**Calculated volume per atom, density, formation energy and density of states near the Fermi level of crystals of space group P3m1 that contain platinum**

The table lists the volume per atom, density, formation energy and density of states near the Fermi level of 6 crystals of space group P3m1 that contain platinum, calculated with PBE in VASP.

```
crystal      volume per atom (Å³)  density (g/cm³)  formation energy (eV/atom)  DOS within 0.2 eV of the Fermi level (states/eV per atom)
PdPtPI                      20.33             9.38                      -0.081                                                      0.832
CoNi2Pt2Si4                 14.36             8.72                      -0.327                                                      0.484
PdPtPbSb                    22.03            11.88                      -0.339                                                      0.480
PtSiSnC                     16.68             8.81                       0.120                                                      0.422
Al5NiPt4                    16.98             9.52                      -0.706                                                      0.405
Al3CuPt                     15.79             7.14                      -0.601                                                      0.206
```

The volume per atom and the density mostly rise together: crystals with a larger volume per atom usually show a higher density. The tendency does not hold for PdPtPI and Al5NiPt4. Although PdPtPI has a larger volume per atom (20.33 Å³, compared with 16.98 Å³), its density is lower: 9.38 g/cm³ against 9.52 g/cm³.

The density equals the mean atomic mass divided by the volume per atom. With the mass in u and the volume in Å³, multiplying the quotient by 1.6605 gives the density in g/cm³. The density ranges from 7.14 g/cm³ for Al3CuPt to 11.88 g/cm³ for PdPtPbSb.